Overview of the calculated shear modulus, elastic constant C11 and mean nearest-neighbour distance of crystals of space group P3m1

Listed below are the shear modulus, elastic constant C11 and mean nearest-neighbour distance of 18 crystals of space group P3m1, as calculated with EAM in LAMMPS.

\begin{tabular}{lrrr}
\hline
crystal & shear modulus (GPa) & C11 (GPa) & mean nearest-neighbour distance (Å) \\
\hline
CoNi3Cu8Ag4 & 30.17 & 153 & 2.5688 \\
Fe2Co5Pd3 & 54.29 & 243 & 2.5338 \\
Fe2Co5Pt3 & 55.24 & 256 & 2.5248 \\
CoNi2Cu & 68.13 & 270 & 2.5015 \\
Fe2Co5Ni3 & 59.60 & 255 & 2.5026 \\
TiTaCo & 30.29 & 220 & 2.6681 \\
Fe2CoNi & 41.83 & 205 & 2.5165 \\
AlCo3Cu4 & 39.94 & 165 & 2.5194 \\
Al2Cu3Ag & 30.26 & 164 & 2.6645 \\
Ni2CuPt & 53.35 & 249 & 2.5020 \\
CoNiPd & 55.82 & 255 & 2.5337 \\
Fe3Co10Pd & 52.98 & 234 & 2.5040 \\
Fe2NiPd & 41.21 & 201 & 2.5494 \\
CoNiCu2 & 60.43 & 245 & 2.5127 \\
CoNi2Pd & 55.54 & 245 & 2.5163 \\
AlCo2Cu & 36.55 & 134 & 2.5154 \\
Co5Ni4Ag & 56.95 & 243 & 2.5001 \\
Co3PdPt2 & 66.14 & 320 & 2.5779 \\
\hline
\end{tabular}

In most cases, the elastic constant C11 is higher where the shear modulus is higher. Counter to the trend, CoNiCu2 shows an elastic constant C11 of 245 GPa, which is lower than the 256 GPa found for Fe2Co5Pt3, even though CoNiCu2 has the higher shear modulus (60.43 GPa against 55.24 GPa). In the comparison of Co5Ni4Ag with Ni2CuPt, a similar deviation is observed. The higher shear modulus is found for Co5Ni4Ag, with 56.95 GPa against 53.35 GPa, while the elastic constant C11 of Co5Ni4Ag, 243 GPa, is lower than the 249 GPa calculated for Ni2CuPt. When the table is divided into the 3 crystals that contain aluminium and the others, mean elastic constants C11 of 154 GPa and 240 GPa are found, respectively.